### Data set on point defects in crystals that contain germanium, with outward shift of the neighbours and maximum shift of a host atom

r2SCAN calculations in the unnamed plane-wave code gave the outward shift of the neighbours and maximum shift of a host atom listed here for 8 point defects in crystals that contain germanium.

| crystal | crystal structure | defect | mean outward shift of neighbours (Å) | max. shift of a host atom (Å) |
|---|---|---|---|---|
| Si6Ge3Sn | R3m | Si vacancy (site 5 of 6), cell of 29 atoms | −0.5 | 2.1 |
| Ge3Sn | P3m1 | Sn vacancy (site 2 of 2), cell of 31 atoms | −0.5 | 0.6 |
| SiGe9 | R3m | Ge vacancy (site 1 of 9), cell of 29 atoms | −0.3 | 0.4 |
| Pt2SiGe | P2_1/m | Si-on-Pt antisite (site 2 of 2), cell of 32 atoms | 0.0 | 0.3 |
| ZnCu2GeS4 | I-42m | Ge vacancy, cell of 31 atoms | −0.1 | 0.2 |
| SiGe3O8 | P2/m | O vacancy (site 4 of 4), cell of 47 atoms | 0.0 | 0.2 |
| CuIrGeS4 | Imma | S-on-Ir antisite, cell of 28 atoms | 0.1 | 0.2 |
| Ir4SiGe3 | R3 | Si-on-Ge antisite, cell of 32 atoms | 0.0 | 0.1 |

Of the crystals listed, the Si vacancy in Si6Ge3Sn had the largest maximum shift of a host atom, 2.1 Å, and the Si-on-Ge antisite in Ir4SiGe3 the smallest maximum shift of a host atom, 0.1 Å. Where the maximum shift of a host atom was larger, the outward shift of the neighbours was mostly smaller. Against this tendency, the Si-on-Pt antisite in Pt2SiGe had a larger maximum shift of a host atom than the Ge vacancy in ZnCu2GeS4 (0.3 Å and 0.2 Å) but a larger outward shift of the neighbours (0.0 Å and −0.1 Å).